We calculated the density, mean nearest-neighbour distance and maximum zone-centre phonon frequency without LO shift of 10 crystals of two elements with MACE-MPA-0 in MACE, and the results are listed below.

```
crystal,density (g/cm³),mean nearest-neighbour distance (Å),"max. phonon at Γ, no LO shift (cm⁻¹)"
Hg2O (Pn-3m),9.3,2.2935,259.2
Al5Cu (P2/m),3.5,2.7323,300.1
SiO2 (P6_222),2.4,1.6222,1162.0
YB2 (P6/mmm),5.1,2.1586,596.9
IrSi (CsCl type),13.8,2.5837,93.4
Ir2N (antifluorite),18.4,2.2690,164.7
TaSn (P6_3/mmc),9.2,2.7302,184.4
HfMo (Cmmm),12.4,2.8072,150.5
NbO2 (P4_2/mnm),5.7,2.0244,534.0
CoNi2 (CdI2 type),8.9,2.4820,246.1
```

The mean nearest-neighbour distance ranges from 1.6222 Å for SiO2 up to 2.8072 Å for HfMo. A larger mean nearest-neighbour distance mostly goes with a lower maximum zone-centre phonon frequency without LO shift in this table, although the trend is not strict. Al5Cu goes against this: its mean nearest-neighbour distance is larger than that of Ir2N (2.7323 Å against 2.2690 Å), yet its maximum zone-centre phonon frequency without LO shift is higher (300.1 cm⁻¹ against 164.7 cm⁻¹).